Crystals that contain zinc: band gaps

Here are band gaps for 11 crystals that contain zinc. The calculations used M06-2X and were carried out in VASP 6.6.1. Before these calculations, all structures had been relaxed with r2SCAN. The mean atomic mass is derived from the formula, not from the calculations.

<table>
<tr><th>crystal</th><th>band gap (eV)</th><th>mean atomic mass (u)</th></tr>
<tr><td>ZnGeN2 (Pna2_1)</td><td>6.8</td><td>41.5</td></tr>
<tr><td>ZnS (wurtzite)</td><td>6.1</td><td>48.7</td></tr>
<tr><td>ZnO (wurtzite)</td><td>6.0</td><td>40.7</td></tr>
<tr><td>Zn3Se2S (P3m1)</td><td>5.4</td><td>64.4</td></tr>
<tr><td>Zn2SO (Pmc2_1)</td><td>5.2</td><td>44.7</td></tr>
<tr><td>Mg2ZnHgS4 (I-42m)</td><td>5.2</td><td>55.4</td></tr>
<tr><td>Mg2ZnHgTeS3 (Cm)</td><td>4.5</td><td>67.3</td></tr>
<tr><td>Zn2GaCuTe4 (I-42m)</td><td>4.3</td><td>96.8</td></tr>
<tr><td>Mg2ZnHgTe4 (I-42m)</td><td>4.1</td><td>103.1</td></tr>
<tr><td>Mg2ZnHgTe3S (Cm)</td><td>4.1</td><td>91.2</td></tr>
<tr><td>Mg2ZnHgTe2S2 (Fmm2)</td><td>3.9</td><td>79.2</td></tr>
</table>

The band gaps mostly run against the mean atomic masses. A crystal with a higher mean atomic mass usually has a smaller band gap. Zn2GaCuTe4 and Mg2ZnHgTe2S2 are one exception to this. The mean atomic mass of Zn2GaCuTe4 is higher (96.8 u against 79.2 u). Its band gap is larger (4.3 eV against 3.9 eV). For the 5 crystals that contain tellurium, the band gap averages 4.2 eV. For all others it averages 5.8 eV.